A comparison of density of states near the Fermi level, volume per atom and density across crystals of space group Cmce

For 6 crystals of space group Cmce, we collect here the density of states near the Fermi level, volume per atom and density as obtained from PBEsol calculations carried out in VASP.

| crystal | DOS within 0.2 eV of the Fermi level (states/eV per atom) | volume per atom (Å³) | density (g/cm³) |
|---|---|---|---|
| In | 0.2 | 28.3 | 6.730 |
| Ag2Te | 0.1 | 22.7 | 8.382 |
| Ag2AuBi2 | 0.4 | 22.6 | 12.232 |
| Ga | 0.2 | 19.0 | 6.079 |
| La2Ni3 | 0.8 | 18.3 | 8.246 |
| CuO | 0.8 | 10.1 | 6.554 |

A higher density of states near the Fermi level generally goes along with a smaller volume per atom in this set. Among the departures from this tendency is In. Its density of states near the Fermi level of 0.2 states/eV per atom exceeds the 0.1 states/eV per atom of Ag2Te, whereas its volume per atom (28.3 Å³) is larger than the 22.7 Å³ found for Ag2Te.